**Table of mean nearest-neighbour distance, elastic constant C11, shear modulus and elastic constant C13: crystals of space group R-3**

Below are the mean nearest-neighbour distance, elastic constant C11, shear modulus and elastic constant C13 of 14 crystals of space group R-3, as calculated using MACE-MPA-0 in MACE.

```
crystal    mean nearest-neighbour distance (Å)  C11 (GPa)  shear modulus (GPa)  C13 (GPa)
InCu3S3                                  2.405      89.57                 23.7       34.8
La2CoNiS6                                2.438     131.72                 21.2       72.3
Co2Te3                                   2.577     137.54                 36.6       43.3
ZnHgC2O6                                 1.494     166.98                 23.8       67.6
Al10CoMo                                 2.676     178.83                 50.0       87.3
MnFeC2O6                                 1.482     179.01                 35.6       62.7
La6LuYO12                                2.311     183.98                 43.8       87.1
Ca2LaRuO6                                2.101     210.26                 49.3       73.2
LaZn2SbO6                                2.059     222.73                 45.7       83.1
ZnSnO3                                   2.063     265.62                 38.2       89.2
Sc3InO6                                  2.087     282.31                 75.7      105.1
Sc3AlO6                                  2.001     308.00                 86.9      106.9
Y2ScAlO6                                 2.008     312.95                 75.0       49.5
CaMgSi2O6                                1.869     334.13                 73.4       25.2
```

For elastic constant C11, the extremes are CaMgSi2O6 at 334.13 GPa and InCu3S3 at 89.57 GPa, the former being the highest and the latter the lowest in the table. A higher shear modulus tends to go with a higher elastic constant C11, although not in every case. Compare Al10CoMo with ZnSnO3: shear modulus 50.0 GPa against 38.2 GPa, elastic constant C11 178.83 GPa against 265.62 GPa. Here the higher shear modulus comes with a lower elastic constant C11, contrary to the tendency. For the 10 entries that contain oxygen, the mean elastic constant C11 is 246.60 GPa. The remaining entries have a mean of 134.41 GPa.